### Data set on crystals that contain zinc, with maximum zone-centre phonon frequency without LO shift, formation energy and minimum optical phonon frequency

MACE-MPA-0 calculations in MACE gave the maximum zone-centre phonon frequency without LO shift, formation energy and minimum optical phonon frequency listed here for 14 crystals that contain zinc.

| crystal | max. phonon at Γ, no LO shift (cm⁻¹) | formation energy (eV/atom) | min. optical phonon at Γ (cm⁻¹) |
|---|---|---|---|
| MgTi2ZnO6 (Cm) | 803 | -2.762 | 102.7 |
| ZnGeAsP (P3m1) | 352 | -0.181 | 73.1 |
| ZnSnO3 (Cm) | 649 | -1.538 | 66.3 |
| Zn2SiO4 (Pbam) | 734 | -1.996 | 54.6 |
| Zn2CrTe3 (Imm2) | 191 | -0.271 | 48.5 |
| BaCaMg2Zn2 (Amm2) | 241 | -0.128 | 36.2 |
| ZnHgSe2 (P3m1) | 187 | -0.436 | 32.1 |
| Zn6TeS5 (P3m1) | 314 | -0.722 | 31.2 |
| Zn3HgTe2SeS (P3m1) | 262 | -0.446 | 23.2 |
| Zn2Cd3SnO6 (P3m1) | 531 | -1.231 | -32.0 |
| ZnPb2Se2S (I-4m2) | 220 | -0.446 | -32.4 |
| Zn2Pb2Te3Se (Pmmm) | 145 | -0.249 | -90.0 |
| ZnCuO2 (P4/nmm) | 560 | -0.884 | -91.3 |
| ZnAl2SnO6 (P-6m2) | 804 | -1.947 | -95.5 |

On the whole, a higher formation energy went with a lower maximum zone-centre phonon frequency without LO shift in this table. The comparison of ZnGeAsP with ZnPb2Se2S ran the other way. With -0.181 eV/atom against -0.446 eV/atom, ZnGeAsP had the higher formation energy, yet its maximum zone-centre phonon frequency without LO shift of 352 cm⁻¹ was higher than the 220 cm⁻¹ of ZnPb2Se2S. Where the table showed a negative phonon frequency, that frequency was in fact imaginary, and the structure was not stable in this form.